## Calculated mean nearest-neighbour distance, density and band gap for crystals that contain zinc

Below are the calculated mean nearest-neighbour distance, density and band gap of 10 crystals that contain zinc. The calculations used r2SCAN as implemented in VASP.

```
crystal      structure  mean nearest-neighbour distance (Å)  density (g/cm³)  band gap (eV)
Zn3P2            P-3m1                                2.460              5.2          0.000
ZnGeAs2           Aem2                                2.422              5.3          0.000
ZnAg2SiO4           Pc                                1.848              6.0          1.009
MgZn4S5            I-4                                2.345              3.7          2.972
NaZn2Ge2        I4/mmm                                2.640              5.3          0.000
ZnHg3Se4          Amm2                                2.572              7.3          0.000
CaZn2As2         P-3m1                                2.614              5.1          0.859
Zn3CdTeSe2S         Cm                                2.455              5.3          1.330
Zn3BiAs2P        P-6m2                                2.469              5.2          0.000
Na2ZnSiO4           Pc                                1.834              3.4          3.893
```

Of all the entries, NaZn2Ge2 reaches the largest mean nearest-neighbour distance and Na2ZnSiO4 the smallest, with 2.640 Å and 1.834 Å respectively. In most pairs of crystals, the one with the larger mean nearest-neighbour distance has the smaller band gap. The comparison of CaZn2As2 with Zn3P2 runs against the tendency: the mean nearest-neighbour distance of CaZn2As2 is larger (2.614 Å against 2.460 Å), whereas its band gap is larger (0.859 eV against 0.000 eV). For ZnAg2SiO4 and Na2ZnSiO4, the mean nearest-neighbour distance is nearly equal (1.848 Å against 1.834 Å), whereas the band gap differs markedly (1.009 eV against 3.893 eV).